Below are the Fermi velocities of 6 crystals that contain silicon. None of these numbers are measured. They come from LDA calculations done in CP2K 2026.2. Before these calculations, the structures had been relaxed with a different method, r2SCAN. The mean atomic mass is listed for reference. It is fixed by the formula rather than computed.

| crystal | structure | mean atomic mass (u) | mean Fermi velocity (×10⁵ m/s) |
|---|---|---|---|
| CoNiSiGe | Pmm2 | 54.6 | 3.19 |
| Ni3Si | Cu3Au type | 51.0 | 1.50 |
| MoSiC | I4mm | 45.3 | 4.64 |
| NiSi | P4/mmm | 43.4 | 4.59 |
| CoSi2 | fluorite | 38.4 | 7.44 |
| Si3C | P3m1 | 24.1 | 4.84 |

The Fermi velocity and the mean atomic mass broadly run in opposite directions here. A higher Fermi velocity usually means a lower mean atomic mass, though not in every case. An example that does not fit is CoNiSiGe against Ni3Si: 3.19 ×10⁵ m/s against 1.50 ×10⁵ m/s in Fermi velocity, but 54.6 u against 51.0 u in mean atomic mass, so the mean atomic mass of CoNiSiGe is higher. At the top end of the Fermi velocity column sits CoSi2 with 7.44 ×10⁵ m/s. At the bottom end sits Ni3Si with 1.50 ×10⁵ m/s.